Calculated work function and mean nearest-neighbour distance for films with (010) faces that contain silicon

The table lists the work function and mean nearest-neighbour distance of 10 films with (010) faces that contain silicon, calculated with LDA in CP2K.

| crystal | crystal structure | film | work function (eV) | mean nearest-neighbour distance (Å) |
|---|---|---|---|---|
| CaLaZr2Si4(010) | – | 8 Å, La at the surface | 3.551 | 2.62 |
| ZrNiSi2(010) | Pmn2_1 | 11.3 Å | 3.739 | 2.40 |
| TiSi(010) | Cmmm | 12.4 Å | 3.833 | 2.60 |
| Ti5Cu2Si3(010) | – | 9 Å, Cu at the surface | 4.172 | 2.43 |
| ZrTiSi2(010) | P2_1/m | 3.7 Å | 4.282 | 2.50 |
| Ti5Al2Si3(010) | – | 9 Å, Al at the surface | 4.300 | 2.46 |
| TiSi2(010) | Fddd | 4.1 Å | 4.625 | 2.44 |
| Si2Ge2SnC(010) | Imm2 | 3.8 Å | 4.649 | 2.25 |
| Ni2SiGe(010) | P2_1/m | 6.7 Å | 4.755 | 2.24 |
| CoNi3Si2(010) | P2_1/m | 5.5 Å | 5.080 | 2.26 |

- Compared pair by pair, the crystal whose mean nearest-neighbour distance is larger usually has the smaller work function.
- ZrTiSi2(010) and ZrNiSi2(010) run counter to this tendency. The mean nearest-neighbour distance of ZrTiSi2(010) (2.50 Å) exceeds that of ZrNiSi2(010) (2.40 Å), whereas the work function of ZrTiSi2(010) (4.282 eV) is larger than that of ZrNiSi2(010) (3.739 eV).
- Of all entries, CaLaZr2Si4(010) has the largest mean nearest-neighbour distance (2.62 Å) and Ni2SiGe(010) the smallest mean nearest-neighbour distance (2.24 Å).